The following table gives calculated mean nearest-neighbour distance, density and band gap for 6 crystals with the wurtzite structure. The calculations used optB88-vdW and were carried out in SIESTA. The mean atomic mass is listed for reference only. It is taken from the formula and was not calculated.

| crystal | mean nearest-neighbour distance (Å) | density (g/cm³) | mean atomic mass (u) | band gap (eV) |
|---|---|---|---|---|
| HgTe | 2.872 | 7.449 | 164.09 | 0.000 |
| HgSe | 2.672 | 7.846 | 139.78 | 0.000 |
| HgS | 2.595 | 7.151 | 116.33 | 0.000 |
| CdS | 2.566 | 4.610 | 72.23 | 1.135 |
| LiI | 2.792 | 3.315 | 66.92 | 4.576 |
| ZnS | 2.369 | 3.947 | 48.72 | 2.151 |

Of the crystals listed, HgTe has the largest mean nearest-neighbour distance (2.872 Å) and ZnS has the smallest mean nearest-neighbour distance (2.369 Å). The table shows a positive tendency between mean nearest-neighbour distance and mean atomic mass. A larger mean nearest-neighbour distance mostly comes with a higher mean atomic mass. A counterexample: LiI (mean nearest-neighbour distance 2.792 Å, mean atomic mass 66.92 u) and HgS (mean nearest-neighbour distance 2.595 Å, mean atomic mass 116.33 u). The mean nearest-neighbour distance of LiI is larger, yet its mean atomic mass is lower. The series ZnS 2.369 Å, CdS 2.566 Å, HgS 2.595 Å replaces a single element by the next one down its group, and each replacement raises the mean nearest-neighbour distance.